Crystals that contain arsenic: volume per atom and minimum optical phonon frequency

For 6 crystals that contain arsenic, the volume per atom and minimum optical phonon frequency given below were obtained from r2SCAN calculations carried out in the unnamed code.

| crystal | volume per atom (Å³) | min. optical phonon at Γ (cm⁻¹) |
|---|---|---|
| GaIn3As4 (P3m1) | 27.08 | 38 |
| In3AsP2 (I-4m2) | 26.64 | 57 |
| In4AsP3 (R3m) | 26.42 | 41 |
| Al4AsP3 (R3m) | 21.11 | 75 |
| Ga4AsP3 (R3m) | 20.85 | 60 |
| Al3AsN2 (I-4m2) | 13.66 | 148 |

Volume per atom and minimum optical phonon frequency are negatively correlated in this set: crystals whose volume per atom is larger mostly have a lower minimum optical phonon frequency. One exception concerns In3AsP2 and In4AsP3. The volume per atom is larger for In3AsP2 (26.64 Å³) than for In4AsP3 (26.42 Å³), whereas the minimum optical phonon frequency is higher for In3AsP2 (57 cm⁻¹) than for In4AsP3 (41 cm⁻¹). For the crystals that contain indium, 3 in number, the minimum optical phonon frequency averages 45 cm⁻¹. The others average 94 cm⁻¹. No crystal in the table exceeds the minimum optical phonon frequency of Al3AsN2 (148 cm⁻¹), and none falls below that of GaIn3As4 (38 cm⁻¹). Replacing one element successively by those below it in its group lowers the minimum optical phonon frequency at each step (Al4AsP3 75 cm⁻¹, Ga4AsP3 60 cm⁻¹, In4AsP3 41 cm⁻¹).